Calculated density and volume per atom of crystals of space group P6_3mc

The density and volume per atom given here for 13 crystals of space group P6_3mc were calculated, with PBE as the method and the unnamed code as the code. The mean atomic mass is not a result of the calculations. It follows directly from the formula.

| crystal | density (g/cm³) | volume per atom (Å³) | mean atomic mass (u) |
|---|---|---|---|
| GaN | 5.9 | 11.8 | 41.87 |
| MgO | 2.7 | 12.2 | 20.15 |
| MgH2 | 1.1 | 13.3 | 8.77 |
| Be3Se2S | 3.7 | 16.4 | 36.17 |
| Rh | 10.3 | 16.5 | 102.91 |
| BeSeO4 | 2.4 | 17.7 | 25.33 |
| AlGa2P3 | 3.4 | 20.9 | 43.23 |
| Zn3SeS2 | 4.4 | 21.3 | 56.54 |
| TaCuTe2 | 9.6 | 21.6 | 124.92 |
| Cd3SeS2 | 4.9 | 27.2 | 80.05 |
| Cd2HgSe3 | 6.1 | 30.1 | 110.39 |
| PbSe | 7.6 | 31.2 | 143.09 |
| Pb | 9.9 | 34.8 | 207.20 |

The volume per atom and the mean atomic mass broadly follow each other in this table: where one is larger, the other is mostly higher. Against the tendency, the mean atomic mass of MgH2 is lower than that of GaN (8.77 u against 41.87 u), even though MgH2 has the larger volume per atom (13.3 Å³ against 11.8 Å³). At the top of the range in volume per atom sits Pb with 34.8 Å³, and at the bottom GaN with 11.8 Å³.